Volume per atom and minimum direct gap of crystals of space group P3m1

Calculations with rev-vdW-DF2 in VASP 6.6.1 give the volume per atom and minimum direct gap shown here. The set holds 9 crystals of space group P3m1. The mean atomic mass is not a calculated result. It follows from the formula.

| crystal | volume per atom (Å³) | mean atomic mass (u) | minimum direct gap (eV) |
|---|---|---|---|
| Ga8Te3Se5 | 27.15 | 83.46 | 0.3 |
| Ge2SbAsS5 | 21.21 | 55.80 | 0.5 |
| Ge3TeSeS | 23.60 | 76.09 | 0.5 |
| InGe2BiS5 | 22.29 | 69.93 | 0.7 |
| HfSn2Se3S3 | 24.12 | 83.22 | 0.9 |
| ZrSn4Se2S8 | 23.54 | 65.37 | 1.0 |
| W3MoSeS7 | 18.25 | 79.24 | 1.0 |
| W3MoSe7S | 20.24 | 102.69 | 1.2 |
| PtAsF | 16.73 | 96.33 | 1.5 |

Compare the two ends. Ga8Te3Se5 shows the largest volume per atom, 27.15 Å³. PtAsF shows the smallest volume per atom, 16.73 Å³. There is a tendency here. Crystals with a larger minimum direct gap mostly show a smaller volume per atom. HfSn2Se3S3 goes against this. Its minimum direct gap is larger than that of Ge2SbAsS5, 0.9 eV against 0.5 eV. Yet its volume per atom is larger: 24.12 Å³ against 21.21 Å³. The 6 crystals that contain selenium have a mean volume per atom of 22.82 Å³. The others average 20.08 Å³.